## Data for crystals of three elements: calculated bulk modulus, Young's modulus, longitudinal speed of sound and volume per atom

Listed here are 8 crystals of three elements with their bulk modulus, Young's modulus, longitudinal speed of sound and volume per atom. These are calculated values, obtained with optB88-vdW in SIESTA, not measurements.

```
crystal         structure  bulk modulus (GPa)  Young's modulus (GPa)  longitudinal speed of sound (km/s)  volume per atom (Å³)
KHgCl3   cubic perovskite                  34                   30.8                                3.59                 30.21
CdPbP2              I-42d                  50                   59.7                                3.80                 28.36
CdSnP2              I-42d                  56                   70.4                                4.50                 26.70
Sr3SnO              Pm-3m                  50                   93.5                                4.59                 27.22
ZnCd3O4             Pm-3m                 155                  159.9                                5.53                 12.58
ZnNi2Re              Pmmm                 210                  193.2                                4.98                 12.44
Y2PN               P4/mmm                 109                  197.0                                6.70                 18.99
SrTaO3   cubic perovskite                 190                  232.4                                6.25                 13.29
```

The Young's modulus ranges from 30.8 GPa for KHgCl3 to 232.4 GPa for SrTaO3. As a rule, crystals with a higher longitudinal speed of sound also have a higher Young's modulus, though the tendency is not strict. Compare ZnCd3O4 with ZnNi2Re: the longitudinal speed of sound of ZnCd3O4 is higher (5.53 km/s against 4.98 km/s), while its Young's modulus is lower (159.9 GPa against 193.2 GPa). This runs against the tendency.